The table lists the band gap, lattice parameter c and density of 6 crystals of space group R3 that contain germanium, calculated with vdW-DF-C09 in SIESTA. The mean atomic mass column is taken from the formulas rather than computed.

```
crystal   band gap (eV)  c (Å)  density (g/cm³)  mean atomic mass (u)
Ni4Si3Ge           0.00   7.97              6.9                 48.96
Ge3Sn3N8           0.81   6.27              6.2                 49.01
Ru4Si3Ge           0.18   8.31              8.7                 70.15
Ir4Si3Ge           0.00   8.36             14.0                115.72
Hf3Ge3N8           1.07   6.40              7.7                 61.82
Ti4Si3Ge           0.00   9.02              4.7                 43.54
```

- In this set, the density is highest for Ir4Si3Ge (14.0 g/cm³) and lowest for Ti4Si3Ge (4.7 g/cm³).
- Looking across the table, density and mean atomic mass mostly move together, a higher density usually meaning a higher mean atomic mass.
- Compare Ni4Si3Ge and Ge3Sn3N8: Ni4Si3Ge has the higher density, 6.9 g/cm³ against 6.2 g/cm³, yet its mean atomic mass of 48.96 u is lower than the 49.01 u found for Ge3Sn3N8.
- More room per atom explains why Ge3Sn3N8 is less dense than Ni4Si3Ge despite its heavier atoms. The volume per atom is 13.1 Å³ for Ge3Sn3N8 and 11.7 Å³ for Ni4Si3Ge.